### Crystals of space group P3m1: density and mean nearest-neighbour distance

For 13 crystals of space group P3m1, we calculated the density and mean nearest-neighbour distance. The calculations used revTPSS and were carried out in VASP. The calculations did not produce the mean atomic mass. It follows from the formula of each crystal.

| crystal | density (g/cm³) | mean nearest-neighbour distance (Å) | mean atomic mass (u) |
|---|---|---|---|
| InAlSb2 | 4.98 | 2.715 | 96 |
| AlGaInSb3 | 5.14 | 2.689 | 96 |
| GaInAs2 | 5.40 | 2.510 | 84 |
| Ni6Pt2Si3Ge | 10.61 | 2.376 | 75 |
| AlGaInAs3 | 4.88 | 2.483 | 73 |
| Al5NiCuPt2 | 7.41 | 2.460 | 72 |
| SiGe7 | 4.90 | 2.447 | 67 |
| TaWSi2C4 | 8.23 | 1.943 | 59 |
| GaInN2 | 6.46 | 2.003 | 53 |
| AlGaInP3 | 3.80 | 2.394 | 51 |
| Sc3GaIn4N8 | 5.42 | 2.101 | 48 |
| B2SbN | 5.49 | 1.784 | 39 |
| Si3Ge | 3.14 | 2.371 | 39 |

Of all the crystals here, InAlSb2 has the largest mean nearest-neighbour distance, at 2.715 Å. B2SbN has the smallest, at 1.784 Å. In most cases, the crystals with the higher mean atomic mass also show the larger mean nearest-neighbour distance. Compare TaWSi2C4 with Si3Ge. The mean atomic mass is 59 u for TaWSi2C4 and 39 u for Si3Ge. The mean nearest-neighbour distance is 1.943 Å for TaWSi2C4 and 2.371 Å for Si3Ge. So TaWSi2C4 has the higher mean atomic mass but the smaller mean nearest-neighbour distance. Moving one element down its group yields the series AlGaInP3 2.394 Å, AlGaInAs3 2.483 Å, AlGaInSb3 2.689 Å. The mean nearest-neighbour distance goes up every time.